## Films with (010) faces: maximum atomic spin moment and work function

I ran r2SCAN calculations in the unnamed code on 11 films with (010) faces to get their maximum atomic spin moment and work function. The table gives the results. The crystal structures were relaxed beforehand with PBE, not with the method used here.

```
crystal         crystal structure                    film  max. spin moment of an atom (μB)  work function (eV)
GdScSi2(010)                 Amm2                  12.5 Å                               7.3               3.508
MnZnPd4(010)               P2_1/m                   4.1 Å                               4.3               4.658
BaMnCoGe2(010)               Fdd2                   5.3 Å                               3.7               2.738
Fe3CoNiPt(010)               Amm2                   3.7 Å                               3.2               4.674
Fe2CoPt(010)                 Immm                   4.3 Å                               3.2               4.986
Fe6CoPd(010)                    –  8 Å, Pd at the surface                               3.1               4.865
Fe5Co(010)                   Cmmm                   8.0 Å                               3.0               4.921
Na2CoRuO4(010)               C2/m                   7.6 Å                               2.5               3.319
Li2CrO3(010)                   Cc                  12.7 Å                               2.1               5.338
TiRuO4(010)                  Cmmm                   6.7 Å                               1.0               5.803
TiVO4(010)                   Cmmm                  13.1 Å                               0.9               5.771
```

In this set the maximum atomic spin moment is smallest for TiVO4(010) (0.9 μB) and largest for GdScSi2(010) (7.3 μB). Where the maximum atomic spin moment is larger, the work function tends to be smaller, with some exceptions. An exception I find is Fe2CoPt(010), whose maximum atomic spin moment (3.2 μB) is larger than that of Na2CoRuO4(010) (2.5 μB) while its work function (4.986 eV) is larger than that of Na2CoRuO4(010) (3.319 eV). I see the same kind of exception for GdScSi2(010) and BaMnCoGe2(010). With 7.3 μB, GdScSi2(010) has a larger maximum atomic spin moment than BaMnCoGe2(010) with 3.7 μB, but its work function of 3.508 eV is larger than the 2.738 eV of BaMnCoGe2(010). The 4 crystals that contain oxygen have a mean maximum atomic spin moment of 1.6 μB, the others one of 4.0 μB.